**Calculated bulk modulus, shear modulus and formation energy for crystals of space group I4/mmm**

This report covers 11 crystals of space group I4/mmm. Their bulk modulus, shear modulus and formation energy were obtained from PET-OMat-S calculations carried out with UPET.

```
crystal         bulk modulus (GPa)  shear modulus (GPa)  formation energy (eV/atom)
Al4Co2RhRu                  182.46                  113                       -0.74
Pt5Ir4                      265.52                  100                        0.07
Mn2Fe2Co10NiPd              112.58                   78                        0.04
Al2FeNi5                    165.22                   75                       -0.37
ThRu2Ge2                    154.72                   70                       -0.67
ThAl8Pd4                    121.40                   65                       -0.69
Co2NiRuSi8                  159.24                   54                       -0.39
Pd5Pt3                      194.19                   46                       -0.04
LiHf2                        42.14                   29                        0.14
Ag5Au4                      107.74                   23                       -0.06
Li6VBr4Cl4                   23.91                   16                       -1.67
```

Taken side by side, the bulk modulus and the formation energy of these crystals scatter without a clear pattern. Sorted from the highest formation energy to the lowest formation energy, the list starts with LiHf2 at 0.14 eV/atom and ends with Li6VBr4Cl4 at -1.67 eV/atom.